The table below lists the minimum optical phonon frequency, maximum zone-centre phonon frequency without LO shift and density of 13 crystals of two elements, which I calculated with PBE+D3 in CP2K.

```
crystal  structure  min. optical phonon at Γ (cm⁻¹)  max. phonon at Γ, no LO shift (cm⁻¹)  density (g/cm³)
Bi4Sb       I4/mmm                               39                                  75.6           10.433
Li3Ag        Fm-3m                              187                                 386.8            3.460
Sn6C5         C2/m                               67                                 466.1            7.394
GaSb      wurtzite                               76                                 229.8            5.363
SnO2        rutile                               87                                 699.9            6.605
RbC8        P6/mmm                               53                                1349.2            2.445
Bi4P        I4/mmm                               27                                  93.5           10.250
SnBi4       I4/mmm                               27                                  73.6           10.200
AgI         P4/nmm                               11                                 120.3            6.142
Hg3As2       Pn-3m                              -48                                 132.4            9.055
SiPb3         P3m1                               12                                 246.4            7.336
BaSb2       P6/mmm                              -63                                  95.1            5.833
Ge9Sn         Imm2                               53                                 266.9            5.120
```

- Crystals with a higher maximum zone-centre phonon frequency without LO shift mostly had a lower density.
- One exception was Sn6C5: its maximum zone-centre phonon frequency without LO shift was higher than that of GaSb (466.1 cm⁻¹ against 229.8 cm⁻¹), yet its density was higher (7.394 g/cm³ against 5.363 g/cm³).
- The comparison of SnO2 with Ge9Sn was one more case that did not follow the trend. The maximum zone-centre phonon frequency without LO shift was higher for SnO2, at 699.9 cm⁻¹ compared with 266.9 cm⁻¹ for Ge9Sn, yet the density of SnO2 was higher, at 6.605 g/cm³ compared with 5.120 g/cm³.

Where the phonon table showed a negative frequency, this was the usual way of writing an imaginary frequency, and it showed that the structure was not stable in this form.